Calculated band gap and net spin moment per atom for a set of crystals with the spinel structure that contain oxygen

Here we give the band gap and net spin moment per atom for 6 crystals with the spinel structure that contain oxygen. These are calculated values, obtained with revTPSS in VASP. The structures were not relaxed with the method used for these calculations. They come from an earlier relaxation with PBEsol. Keep in mind that the mean atomic mass is taken from the formula and is not an output of the calculations.

| crystal | band gap (eV) | net moment per atom (μB) | mean atomic mass (u) |
|---|---|---|---|
| Cr2CuO4 | 0.000 | 0.714 | 33.1 |
| ZnNi2O4 | 0.000 | 0.286 | 35.3 |
| MnCr2O4 | 1.284 | 0.145 | 31.8 |
| Cr2CoO4 | 1.120 | 0.429 | 32.4 |
| Ni2CuO4 | 0.000 | 0.143 | 35.0 |
| GeNi2O4 | 1.128 | 0.568 | 36.3 |

Cr2CuO4 has the largest net spin moment per atom in the set, at 0.714 μB, while the smallest net spin moment per atom belongs to Ni2CuO4, at 0.143 μB. Knowing the mean atomic mass of a crystal in this set tells us little about its net spin moment per atom.